This entry records formation energy, basal-plane phonon-limited resistivity at 300 K, volume per atom and c-axis product of resistivity and mean free path for 15 crystals that contain cobalt. None of the values are measured: each comes from an r2SCAN calculation in the unnamed code.

| crystal | formation energy (eV/atom) | basal-plane phonon-limited resistivity at 300 K (μΩ cm) | volume per atom (Å³) | c-axis product of resistivity and mean free path (×10⁻¹⁶ Ω m²) |
|---|---|---|---|---|
| CoRu2 (P-62m) | 0.2013 | 34.87 | 12.43 | 6.0 |
| CoTe (NiAs type) | 0.0648 | 20.84 | 17.24 | 9.7 |
| CoAuSn4 (P4/mmm) | 0.0156 | 18.96 | 22.15 | 13.8 |
| TaCo2Cu (P4/mmm) | -0.0234 | 9.90 | 12.04 | 38.3 |
| CoAuSn2 (P-3m1) | -0.0397 | 8.48 | 19.29 | 25.6 |
| AlGa2Co2 (P-3m1) | -0.2353 | 17.28 | 13.31 | 9.4 |
| Al3Co2Ag (P4/mmm) | -0.3593 | 15.89 | 12.91 | 11.3 |
| AlGaCo2 (P4/mmm) | -0.3627 | 4.62 | 11.37 | 20.9 |
| CaCo2Ge2 (I4/mmm) | -0.4106 | 17.36 | 15.93 | 14.1 |
| Ta2Al3Co (R-3m) | -0.4206 | 44.07 | 14.53 | 12.8 |
| LaCo2Ge2 (I4/mmm) | -0.5178 | 30.61 | 17.00 | 9.3 |
| Al3Co2Ru (P4/mmm) | -0.5951 | 6.87 | 12.00 | 20.4 |
| TaAlCoPt (P4mm) | -0.6073 | 16.28 | 13.79 | 18.0 |
| Al3CoNiRu (P3m1) | -0.6591 | 8.79 | 12.11 | 16.2 |
| HfCo2Si2 (I4/mmm) | -0.7017 | 18.09 | 13.07 | 8.5 |

Basal-plane phonon-limited resistivity at 300 K runs from 4.62 μΩ cm for AlGaCo2 up to 44.07 μΩ cm for Ta2Al3Co. There is a general tendency in the table for a higher basal-plane phonon-limited resistivity at 300 K to go with a smaller c-axis product of resistivity and mean free path, although it does not hold for every pair.

Ta2Al3Co goes against this: its basal-plane phonon-limited resistivity at 300 K is higher than that of HfCo2Si2 (44.07 μΩ cm against 18.09 μΩ cm), yet its c-axis product of resistivity and mean free path is larger (12.8 ×10⁻¹⁶ Ω m² against 8.5 ×10⁻¹⁶ Ω m²). CoAuSn4 and AlGa2Co2 are a further exception: CoAuSn4 has the higher basal-plane phonon-limited resistivity at 300 K (18.96 μΩ cm against 17.28 μΩ cm), yet its c-axis product of resistivity and mean free path is larger, at 13.8 ×10⁻¹⁶ Ω m² against 9.4 ×10⁻¹⁶ Ω m².